Volume per atom and band gap in crystals of three elements

The table holds calculated volume per atom and band gap. It covers 9 crystals of three elements. The calculations used GFN1-xTB in tblite. The mean atomic mass is taken directly from the formula.

```
crystal  structure  mean atomic mass (u)  volume per atom (Å³)  band gap (eV)
Si2GeC3     P6_3mc                 27.47                11.609            2.5
Zr2Se3S       P2_1                 75.24                22.398            0.6
ScB4P5         R3m                 24.31                13.403            0.0
Pt4Se3S      Pm-3m                131.16                18.273            0.0
ZrSi4C5        R3m                 26.36                12.379            0.9
B3AsN2        C2/m                 22.56                 9.546            0.0
B3PN2       Cmc2_1                 15.24                 7.731            4.8
PtW3S8       P-6m2                 83.59                16.880            0.0
TaSi5C6       P31m                 32.79                11.794            0.0
```

The volume per atom and the mean atomic mass tend to rise together. A larger volume per atom usually comes with a higher mean atomic mass. Not every pair fits. For ScB4P5 the volume per atom is 13.403 Å³ and the mean atomic mass is 24.31 u. For Si2GeC3 they are 11.609 Å³ and 27.47 u. The mean atomic mass of ScB4P5 is lower, although its volume per atom is larger.